## Values of maximum atomic spin moment and density of states at the Fermi level for crystals of three elements

Listed below are 13 crystals of three elements with their maximum atomic spin moment and density of states at the Fermi level. All values were computed with PBE using SIESTA. All calculations use structures previously relaxed with PBEsol.

| crystal | structure | max. spin moment of an atom (μB) | DOS at the Fermi level (states/eV per atom) |
|---|---|---|---|
| FeNi3B4 | Pm | 0.92 | 0.40 |
| MgFeO2 | R-3m | 3.54 | 0.45 |
| TiAl3O6 | R3 | 0.85 | 0.51 |
| MnAl3O6 | R3 | 3.57 | 0.53 |
| Co3InN | Pm-3m | 0.88 | 0.56 |
| MgCrO2 | R-3m | 2.45 | 0.65 |
| MgCoO2 | R-3m | 2.55 | 0.70 |
| TiCrSe2 | P-3m1 | 3.25 | 0.71 |
| K2CoSe2 | Ibam | 2.23 | 0.89 |
| MgCuO2 | R-3m | 0.59 | 0.91 |
| FeNi4Pt3 | I4/mmm | 3.17 | 1.13 |
| Rb2CoSe2 | Ibam | 2.25 | 1.14 |
| LiVSe2 | R-3m | 1.99 | 1.45 |

The data show no systematic dependence of density of states at the Fermi level on maximum atomic spin moment. Crystals that contain selenium (4 in the table) average 1.05 states/eV per atom in density of states at the Fermi level, against 0.65 states/eV per atom for the others.